# The mean nearest-neighbour distance and density of crystals that contain gallium

This table holds calculated values, not measured ones: the mean nearest-neighbour distance and density of 8 crystals that contain gallium, obtained with SevenNet-0 in SevenNet 0.13.0. The mean atomic mass is listed for reference. It was not computed. It is fixed by the formula.

| crystal | structure | mean atomic mass (u) | mean nearest-neighbour distance (Å) | density (g/cm³) |
|---|---|---|---|---|
| GaIn3Te2Se2 | C2 | 103.4 | 2.7360 | 5.61 |
| Ga2Cu | CdI2 type | 67.7 | 2.5463 | 7.25 |
| GaCuW2O8 | P2 | 52.4 | 1.9212 | 7.73 |
| Al2Ga2As3P | Fmm2 | 56.1 | 2.4261 | 4.07 |
| Ga6AsP5 | P3m1 | 54.0 | 2.3895 | 4.21 |
| AlGa3As2N2 | Fmm2 | 51.8 | 2.1038 | 5.08 |
| Ga2BiAs | P3m1 | 105.8 | 2.5461 | 6.23 |
| AlGaIn2As4 | Cm | 78.3 | 2.5343 | 4.88 |

For GaIn3Te2Se2 the mean nearest-neighbour distance is 2.7360 Å. No crystal in the table goes above that. For GaCuW2O8 it is 1.9212 Å, and none goes below. There is a trend here. As the mean nearest-neighbour distance goes up, the mean atomic mass tends to go up too. Expect some exceptions. Here is a case that breaks the rule. GaIn3Te2Se2 has a mean nearest-neighbour distance of 2.7360 Å, Ga2BiAs one of 2.5461 Å. So the mean nearest-neighbour distance is larger for GaIn3Te2Se2. Its mean atomic mass is 103.4 u, though, and that is lower than 105.8 u for Ga2BiAs. Ga2BiAs and AlGaIn2As4 have nearly equal mean nearest-neighbour distance, 2.5461 Å and 2.5343 Å. Yet for Ga2BiAs the mean atomic mass is 105.8 u, and for AlGaIn2As4 it is 78.3 u.